**Distance to the site's neighbours, change in volume per atom and density of states near the Fermi level across point defects in crystals that contain silicon**

This brief covers 12 point defects in crystals that contain silicon. The distance to the site's neighbours, change in volume per atom and density of states near the Fermi level in the table come from my PBEsol calculations in the unnamed plane-wave code.

| crystal | crystal structure | defect | mean distance to neighbours (Å) | change in volume (%) | DOS within 0.4 eV of the Fermi level (states/eV per atom) |
|---|---|---|---|---|---|
| Fe2Si | I4/mmm | Sb-doped, cell of 27 atoms | 2.511 | 6.350 | 0.87 |
| Co3Si | P6_3/mmc | Sb-doped, cell of 24 atoms | 2.518 | 3.353 | 1.37 |
| Si6GeC5 | Pmm2 | 16.7% Ga | 1.987 | 2.552 | 0.21 |
| CoNi3Si8 | Cmmm | 6.25% As | 2.579 | 1.903 | 0.25 |
| ZrTi3Si4 | Pm | 12.5% Al | 2.654 | 1.614 | 0.43 |
| Fe11Si5 | Pm-3m | 5% Sb | 2.498 | 1.353 | 0.79 |
| Si4GeC2 | R3m | Sn-doped, cell of 42 atoms | 2.505 | 0.867 | 0.24 |
| TiSiGe | F222 | Zn-doped, cell of 36 atoms | 2.725 | 0.644 | 0.42 |
| NbSiAs | P4/nmm | Al-doped, cell of 24 atoms | 2.812 | 0.062 | 0.26 |
| Ta2W3Si8Ge2 | Fmm2 | 16.7% Ga | 2.666 | 0.035 | 0.26 |
| BaSi2 | CdI2 type | 11.1% Na | 3.253 | −0.220 | 0.35 |
| Zr6Co4Si5Ge | Cm | 8.33% V | 3.001 | −1.541 | 0.74 |

As a rule, the change in volume per atom is smaller where the distance to the site's neighbours is larger, with some exceptions. Compare Sb-doped Co3Si with Fe11Si5 with 5% Sb: Sb-doped Co3Si has the larger distance to the site's neighbours (2.518 Å versus 2.498 Å), but a change in volume per atom (3.353 %) that is larger than that of Fe11Si5 with 5% Sb (1.353 %). I find the largest change in volume per atom for Sb-doped Fe2Si (6.350 %) and the smallest for Zr6Co4Si5Ge with 8.33% V (−1.541 %). Sb-doped Fe2Si and Fe11Si5 with 5% Sb have nearly the same distance to the site's neighbours (2.511 Å and 2.498 Å), but clearly different changes in volume per atom: 6.350 % and 1.353 %.